The formation energy, density and mean nearest-neighbour distance shown here for 10 crystals that contain sulfur come from PET-OMat-S calculations run in UPET 0.3.1.

| crystal | formation energy (eV/atom) | density (g/cm³) | mean nearest-neighbour distance (Å) |
|---|---|---|---|
| HgS (zinc blende) | -0.1236 | 7.16 | 2.597 |
| Ge4SeS3 (Cmmm) | -0.1988 | 4.65 | 2.730 |
| Ge4SnSe3S2 (R-3m) | -0.2359 | 5.22 | 2.797 |
| Sn2Pb2TeS3 (Pmmm) | -0.3998 | 6.44 | 2.991 |
| Sn2Pb2TeSe2S (P4/mmm) | -0.4265 | 6.77 | 3.008 |
| FeCo8S8 (Fm-3m) | -0.4418 | 5.51 | 2.148 |
| TiRuS4 (Cmmm) | -0.6570 | 4.10 | 2.358 |
| LiGaS2 (Pna2_1) | -1.0378 | 2.84 | 2.330 |
| Mg2Zn2SeS3 (Pmm2) | -1.0682 | 3.27 | 2.410 |
| Mg2SeS (F-43m) | -1.3253 | 2.65 | 2.507 |

In most cases, the crystals with a higher formation energy also show a higher density. Compare Ge4SeS3 with Sn2Pb2TeSe2S. Although the formation energy of Ge4SeS3 is higher (-0.1988 eV/atom against -0.4265 eV/atom), its density is lower, at 4.65 g/cm³ against 6.77 g/cm³. The highest density in the table belongs to HgS, at 7.16 g/cm³, and the lowest density belongs to Mg2SeS, at 2.65 g/cm³. Calculations like these don't show whether all of these crystals can actually be made, and some of them exist only on paper.